## A table of films with (010) faces with their density of states near the Fermi level, surface energy and mean nearest-neighbour distance

The table lists 9 films with (010) faces with their density of states near the Fermi level, surface energy and mean nearest-neighbour distance. All values were calculated with LDA in Quantum ESPRESSO 7.5.

| crystal | crystal structure | film | DOS within 0.2 eV of the Fermi level (states/eV per atom) | surface energy (J/m²) | mean nearest-neighbour distance (Å) |
|---|---|---|---|---|---|
| NiMo2B2(010) | Immm | 9.0 Å | 0.47 | 3.6 | 2.02 |
| BaSrCuO3(010) | Imm2 | 6.0 Å | 0.32 | 1.1 | 2.10 |
| PdS2(010) | Pbca | 11.2 Å | 0.28 | 0.8 | 2.14 |
| MnCoSi(010) | Pnma | 5.3 Å | 0.83 | 3.0 | 2.27 |
| Fe3CoNiPd(010) | Amm2 | 3.6 Å | 1.18 | 2.7 | 2.37 |
| WMo4(010) | Fmmm | 6.6 Å | 0.90 | 3.4 | 2.64 |
| ZnAg3(010) | C2/m | 4.3 Å | 0.29 | 1.3 | 2.64 |
| Hf2Ti7(010) | Amm2 | 13.6 Å | 1.39 | 2.3 | 2.66 |
| TiAl2(010) | Cmmm | 12.0 Å | 0.46 | 1.8 | 2.68 |

On the whole, a crystal with a higher surface energy also has a higher density of states near the Fermi level. This is a tendency, not a law. NiMo2B2(010) and Hf2Ti7(010) break the pattern. With 3.6 J/m² against 2.3 J/m², NiMo2B2(010) has the higher surface energy. Its density of states near the Fermi level of 0.47 states/eV per atom is lower than the 1.39 states/eV per atom of Hf2Ti7(010). The highest surface energy belongs to NiMo2B2(010), with 3.6 J/m². The lowest surface energy belongs to PdS2(010), with 0.8 J/m².